I ran PBEsol calculations in VASP for 16 point defects in crystals that contain titanium, and the table gives the resulting density of states near the Fermi level and change in volume per atom.

```
crystal     crystal structure                                             defect  DOS within 0.4 eV of the Fermi level (states/eV per atom)  change in volume (%)
Ti2Pd3                   Cmcm                                           8.33% Ag                                                       0.90                 0.882
TiPt8                  I4/mmm                                           4.17% Ni                                                       0.86                -0.945
TiNbAl5Cu              P4/mmm                         Hf-doped, cell of 32 atoms                                                       0.71                 1.048
TiTaAl2                  Pmmm                         Mo-doped, cell of 32 atoms                                                       0.65                -0.593
Ti4C3                    C2/m    25% Pb, +3% biaxial strain in the (10-10) plane                                                       0.56                 7.319
TiB                      Pnma                                             25% Hf                                                       0.54                 5.843
TiPt3                    Cmmm  12.5% Zr, −0.5% biaxial strain in the (110) plane                                                       0.52                 0.627
Na2Ti2Sb2O             I4/mmm                                             10% Mg                                                       0.50                -0.604
TiNiSi2                P4/mmm                         Zr-doped, cell of 32 atoms                                                       0.50                 1.887
Ti8Al4CN3               P-3m1                                            16.7% O                                                       0.45                -0.151
Ti2NbN3                  Pmmm                                            8.33% C                                                       0.42                 0.460
TiTaC2                   R-3m                                            7.14% S                                                       0.31                 3.169
TiTaAl6                P4/mmm                         Sn-doped, cell of 32 atoms                                                       0.28                 1.181
Hf2Ti2WC5                 R3m                                            6.67% B                                                       0.25                 0.648
Sc3TiN4                 Pm-3m                                           8.33% Cd                                                       0.17                 1.313
TiNbPb2O6              P4/mmm                                            8.33% N                                                       0.16                 0.598
```

In this table the density of states near the Fermi level and the change in volume per atom showed no clear relation.